**Computed formation energy, density and volume per atom, crystals of three elements**

The data set covers 15 crystals of three elements. Their formation energy, density and volume per atom are computed values, from PET-OMat-S calculations run in UPET 0.3.1. Mean atomic masses are included for reference and are derived from the formulae, not from the calculations.

```
crystal,formation energy (eV/atom),density (g/cm³),mean atomic mass (u),volume per atom (Å³)
HfTiC2 (R-3m),-0.894,9.122,62.6,11.4
MnCoP2 (Pmn2_1),-0.638,6.324,44.0,11.5
Fe2Ni2Mo (C2/m),0.073,8.963,65.0,12.0
MnAlPd2 (I4/mmm),-0.600,8.311,73.7,14.7
AlCuAg (C2/m),-0.060,7.284,66.1,15.1
Ta3BeGa (Cmmm),-0.233,13.296,124.3,15.5
GePbC2 (P3m1),1.028,7.822,76.0,16.1
MnNiSb (I-4m2),-0.214,7.555,78.5,17.2
NbCrS4 (Cmmm),-0.680,3.923,45.5,19.3
Ga5SbAs6 (P3m1),-0.194,4.991,76.7,25.5
SiGe3Sn4 (Cm),0.076,5.086,90.1,29.4
Ca3GeP (Pm-3m),-0.595,2.371,44.8,31.4
Tl3AsSe3 (R3m),-0.320,6.996,132.1,31.4
Cs3K2Cl5 (P4/mmm),-2.040,3.225,65.4,33.7
CaBiI (Fmmm),-0.857,5.956,125.3,34.9
```

The largest volume per atom in the table belongs to CaBiI (34.9 Å³), and the smallest to HfTiC2 (11.4 Å³). Sorting the table by volume per atom shows that the density is mostly lower where the volume per atom is larger, though not in every case. The trend does not hold for Ta3BeGa and MnCoP2. Although Ta3BeGa has the larger volume per atom of the two (15.5 Å³ versus 11.5 Å³), its density of 13.296 g/cm³ is higher than that of MnCoP2 (6.324 g/cm³). The mean atomic mass of Ta3BeGa is 124.3 u, compared with 44.0 u for MnCoP2. That difference outweighs the larger volume per atom of Ta3BeGa, which is why Ta3BeGa ends up the denser of the two. Likewise, Tl3AsSe3 has a larger volume per atom than NbCrS4 (31.4 Å³ versus 19.3 Å³), whilst its density is higher (6.996 g/cm³ versus 3.923 g/cm³). With a mean atomic mass of 132.1 u against 45.5 u, Tl3AsSe3 is the denser crystal, even though its volume per atom is larger than that of NbCrS4. Splitting the table, the 3 crystals that contain manganese average 14.5 Å³ in volume per atom, and the remainder 23.0 Å³.